# Crystals that contain indium: minimum direct gap and mean nearest-neighbour distance

This table covers 8 crystals that contain indium and gives minimum direct gap and mean nearest-neighbour distance for each. The values come from rSCAN calculations run in VASP.

| crystal | structure | minimum direct gap (eV) | mean nearest-neighbour distance (Å) |
|---|---|---|---|
| ScAlIn2N4 | Cmmm | 1.56 | 2.1848 |
| InBP2 | P-4m2 | 0.69 | 2.1789 |
| ScAlInN3 | Imm2 | 2.55 | 2.1264 |
| GaIn2P3 | P3m1 | 0.94 | 2.4530 |
| GaInBi2O6 | P-6m2 | 2.30 | 2.0910 |
| GaInN2 | P-4m2 | 0.68 | 2.0165 |
| LaInO3 | P3m1 | 2.09 | 2.2580 |
| YGaIn2N4 | Pm | 1.09 | 2.0705 |

No clear link between minimum direct gap and mean nearest-neighbour distance appears here. The minimum direct gap of ScAlInN3 is the largest here, at 2.55 eV. That of GaInN2 is the smallest, at 0.68 eV.

Some of these crystals exist only on paper. Calculations of this kind do not show which ones can be made.